We use VASP to calculate, with PBEsol, the density, lattice parameter a and band gap of 15 crystals of space group P31m that contain germanium. The table collects the results.

\begin{tabular}{lrrr}
\hline
crystal & density (g/cm³) & a (Å) & band gap (eV) \\
\hline
SiGe8Sn3 & 5.27 & 7.1598 & 0.0 \\
SiGe2Sn & 4.89 & 7.1161 & 0.0 \\
Si5Ge4Sn3 & 4.49 & 7.0575 & 0.0 \\
Si2GeSn & 4.30 & 7.0286 & 0.2 \\
Mg3Si2GeAs6 & 3.70 & 7.0158 & 0.0 \\
Si8GeSn3 & 3.85 & 6.9788 & 0.0 \\
Mg3Si2GeP6 & 2.49 & 6.7127 & 0.0 \\
Pt6Si2Ge & 16.30 & 6.6119 & 0.0 \\
Zn3Si2GeP6 & 3.68 & 6.5310 & 0.0 \\
TiCoGe & 7.49 & 6.0879 & 0.0 \\
Mg3Si2GeP3N3 & 2.91 & 6.0777 & 1.6 \\
Zn3SiGe2C3S3 & 4.76 & 5.8209 & 1.4 \\
SiGe5Sn3C9 & 6.05 & 5.7575 & 1.1 \\
GeSiC2 & 4.50 & 5.4203 & 0.7 \\
Mg3Si2GeN6 & 3.53 & 5.4151 & 0.9 \\
\hline
\end{tabular}

The band gap and the lattice parameter a mostly move in opposite directions in this table. Compare Si2GeSn and Zn3Si2GeP6. The band gap of Si2GeSn is larger, 0.2 eV against 0.0 eV, but its lattice parameter a is larger: 7.0286 Å against 6.5310 Å. We find a further counterexample in Mg3Si2GeP3N3 and GeSiC2. The band gap of Mg3Si2GeP3N3 is larger (1.6 eV compared with 0.7 eV), but the lattice parameter a of Mg3Si2GeP3N3 is larger than that of GeSiC2, at 6.0777 Å against 5.4203 Å. Of all entries, SiGe8Sn3 shows the largest lattice parameter a (7.1598 Å), while Mg3Si2GeN6 shows the smallest lattice parameter a (5.4151 Å).